# Comparing ionisation energy and band gap across sheets that contain selenium

Below are 8 sheets that contain selenium. Their ionisation energy and band gap come from calculations with PBEsol, run in PySCF. A different method, PBE, was used to relax the structures first.

```
crystal,ionisation energy (eV),band gap (eV)
GaSe,5.87,1.7
BiSb3Te4Se2,5.19,0.6
Sc2BiSbTe4Se2,5.41,0.6
InSe,5.93,1.3
ScBiTeSe2,6.14,0.8
Si4SeS7,6.23,3.0
SiSeS,6.03,2.8
SiSe2,5.79,2.6
```

- On the whole, a larger band gap goes with a higher ionisation energy in this table. A few crystals may not follow this.
- Not every pair fits. Compare SiSe2 (band gap 2.6 eV, ionisation energy 5.79 eV) with ScBiTeSe2 (band gap 0.8 eV, ionisation energy 6.14 eV). The band gap is larger for SiSe2, and yet the ionisation energy is lower.
- Of the crystals in the table, 3 contain silicon. These have a mean band gap of 2.8 eV. The other crystals have a mean of 1.0 eV.